### Calculated density of states near the Fermi level, surface energy and work function of films with (11-20) faces

The following table gives calculated values for the density of states near the Fermi level, surface energy and work function of 19 films with (11-20) faces. All values come from PBE calculations performed in GPAW.

```
crystal           crystal structure    film  DOS within 0.2 eV of the Fermi level (states/eV per atom)  surface energy (J/m²)  work function (eV)
NbVN2(11-20)                  P-6m2   4.3 Å                                                       0.89                    2.8               3.753
NiRu(11-20)                    R-3m   5.2 Å                                                       2.17                    2.5               4.556
Lu(11-20)                       hcp   5.3 Å                                                       1.92                    1.1               3.013
AlAg(11-20)                 WC type   5.9 Å                                                       0.35                    0.8               4.060
MgPb(11-20)                    R-3m   3.6 Å                                                       0.65                    0.5               4.011
ZnSiSb2(11-20)                 P3m1   6.5 Å                                                       0.59                    0.3               4.852
Hg(11-20)                    P6/mmm  11.2 Å                                                       0.19                    0.1               4.046
InAuSn(11-20)                  P3m1   5.6 Å                                                       0.59                    0.5               4.115
Nb3VN4(11-20)                 P-6m2   7.3 Å                                                       0.62                    2.8               4.038
ZrHfCN(11-20)                  P3m1   9.6 Å                                                       0.45                    2.8               3.491
NiAuSn2(11-20)                P-3m1   4.2 Å                                                       0.43                    0.7               4.232
NbN(11-20)                  WC type  10.4 Å                                                       0.46                    2.9               4.063
Zr(11-20)                       hcp   8.1 Å                                                       1.10                    1.7               3.109
ZrHfC2(11-20)                  R-3m   9.9 Å                                                       0.32                    3.4               3.353
BaNa9(11-20)                  P-6m2   7.8 Å                                                       0.66                    0.2               2.610
YNbBe2Si2(11-20)              P-3m1   7.5 Å                                                       0.53                    1.6               4.177
AlNiCu(11-20)                  P3m1   6.7 Å                                                       0.80                    1.4               4.433
ZnAu(11-20)               NiAs type   8.1 Å                                                       0.26                    0.6               4.282
CoRh(11-20)                    R-3m   4.0 Å                                                       1.68                    2.2               4.305
```

The density of states near the Fermi level is highest for NiRu(11-20), with 2.17 states/eV per atom, and lowest for Hg(11-20), with 0.19 states/eV per atom. The values of the surface energy and the density of states near the Fermi level vary independently of each other in this table, as far as can be seen.